The outward shift of the neighbours and maximum shift of a host atom shown here for 10 point defects in crystals that contain silicon come from PBEsol calculations run in GPAW.

| crystal | crystal structure | defect | mean outward shift of neighbours (Å) | max. shift of a host atom (Å) |
|---|---|---|---|---|
| SiGe | P3m1 | Ge vacancy (site 1 of 6), cell of 35 atoms | -0.41 | 0.52 |
| Si5Ge | C2/m | Si vacancy (site 1 of 3), cell of 35 atoms | -0.24 | 0.50 |
| Si14GeSn | P-42m | Si vacancy (site 5 of 5), cell of 31 atoms | -0.43 | 0.45 |
| Si3Ge5 | Pmm2 | Ge vacancy (site 2 of 4), +0.75% biaxial strain in the (100) plane, cell of 31 atoms | -0.33 | 0.44 |
| TaSiC2 | P6_3mc | Ta-on-Si antisite, cell of 32 atoms | 0.12 | 0.14 |
| Cr2WSi6 | C222 | W vacancy, cell of 35 atoms | -0.09 | 0.14 |
| Si4SnC5 | Cm | C vacancy (site 1 of 5), cell of 29 atoms | 0.00 | 0.11 |
| HfPdSi | Pnma | Pd-on-Hf antisite, cell of 24 atoms | -0.02 | 0.08 |
| WSi2 | I4/mmm | Si-on-W antisite, cell of 27 atoms | 0.03 | 0.04 |
| Si2GeC | P-4m2 | Si-on-Ge antisite, cell of 32 atoms | -0.04 | 0.04 |

There is a general tendency here: the outward shift of the neighbours is mostly smaller where the maximum shift of a host atom is larger. Compare the Ta-on-Si antisite in TaSiC2 with the Si-on-Ge antisite in Si2GeC. Although the maximum shift of a host atom of the Ta-on-Si antisite in TaSiC2 is larger (0.14 Å against 0.04 Å), its outward shift of the neighbours is larger, at 0.12 Å against -0.04 Å. The mean maximum shift of a host atom is 0.39 Å across the 5 crystals that contain germanium, compared with 0.10 Å across the others.